On the mean nearest-neighbour distance, work function and density of states near the Fermi level of films that contain cadmium

The following table lists 14 films that contain cadmium together with their mean nearest-neighbour distance, work function and density of states near the Fermi level, values that were obtained from PBEsol calculations carried out in VASP 6.6.1.

| crystal | crystal structure | film | mean nearest-neighbour distance (Å) | work function (eV) | DOS within 0.2 eV of the Fermi level (states/eV per atom) |
|---|---|---|---|---|---|
| Mg3ZnCdO5(100) | – | 9 Å, Cd at the surface | 2.05 | 5.375 | 0.539 |
| Li2CdGe2Sn(11-20) | R3m | 6.7 Å | 2.69 | 4.221 | 0.411 |
| CdSnAs2(11-20) | R-3m | 8.0 Å | 2.71 | 4.684 | 0.447 |
| LiCdPtSn(110) | F-43m | 9.2 Å | 2.75 | 4.145 | 0.324 |
| CdAgSb(110) | half-Heusler | 6.9 Å | 2.77 | 4.569 | 0.414 |
| YCdPt(110) | I4mm | 5.2 Å | 2.77 | 3.545 | 0.797 |
| CdPtPb(110) | half-Heusler | 11.5 Å | 2.78 | 4.331 | 0.511 |
| CdPt3(111) | Cu3Au type | 11.5 Å | 2.78 | 5.126 | 0.995 |
| CdAu(11-20) | R-3m | 7.5 Å | 2.83 | 4.465 | 0.428 |
| ScAlCdAg(110) | F-43m | 9.4 Å | 2.83 | 4.222 | 0.512 |
| Y3Mg2CdPt3(110) | – | 8 Å, Mg at the surface | 2.85 | 3.753 | 0.628 |
| CaCdPb(10-10) | P-62m | 6.7 Å | 3.05 | 3.369 | 0.657 |
| Ba4Mg7Cd(10-10) | – | 11 Å, Cd at the surface | 3.26 | 2.385 | 0.932 |
| SrCd(110) | – | 11 Å, Sr at the surface | 3.34 | 2.859 | 0.909 |

Of all the crystals listed, Mg3ZnCdO5(100) shows the largest work function (5.375 eV), while the smallest work function belongs to Ba4Mg7Cd(10-10) (2.385 eV). As a rough tendency, rather than a strict rule, the mean nearest-neighbour distance is smaller for those crystals whose work function is larger. CdPt3(111) runs against this tendency: its work function of 5.126 eV is larger than that of Li2CdGe2Sn(11-20) (4.221 eV), yet its mean nearest-neighbour distance, 2.78 Å, is larger than the 2.69 Å found for Li2CdGe2Sn(11-20).